### Computed data for crystals of space group P-42m: longitudinal speed of sound and shear modulus

We calculated the longitudinal speed of sound and shear modulus of 10 crystals of space group P-42m with PBEsol in the unnamed plane-wave code. The table collects the results.

<table>
<tr><th>crystal</th><th>longitudinal speed of sound (km/s)</th><th>shear modulus (GPa)</th></tr>
<tr><td>Sc2Ga5InN8</td><td>6.82</td><td>67.2</td></tr>
<tr><td>Si14SnC</td><td>7.81</td><td>57.2</td></tr>
<tr><td>Si14GeSn</td><td>7.49</td><td>56.5</td></tr>
<tr><td>YAl2InN4</td><td>6.83</td><td>54.8</td></tr>
<tr><td>ZnAl2Te4</td><td>3.66</td><td>21.8</td></tr>
<tr><td>ScAl2InN4</td><td>7.60</td><td>68.8</td></tr>
<tr><td>Al2HgTe4</td><td>3.11</td><td>16.4</td></tr>
<tr><td>Ga4SbAs2P</td><td>4.84</td><td>40.6</td></tr>
<tr><td>FeCu3Se2S2</td><td>3.58</td><td>19.8</td></tr>
<tr><td>Al2CdTe4</td><td>3.31</td><td>16.5</td></tr>
</table>

- In the table, the highest shear modulus belongs to ScAl2InN4 (68.8 GPa) and the lowest shear modulus to Al2HgTe4 (16.4 GPa).
- The crystals with a higher shear modulus mostly also have a higher longitudinal speed of sound.
- Against this tendency, Sc2Ga5InN8 has a higher shear modulus than Si14GeSn (67.2 GPa and 56.5 GPa) and still a lower longitudinal speed of sound (6.82 km/s and 7.49 km/s).
- Crystals that contain tellurium (3 in the table) average 18.2 GPa in shear modulus, the others 52.1 GPa.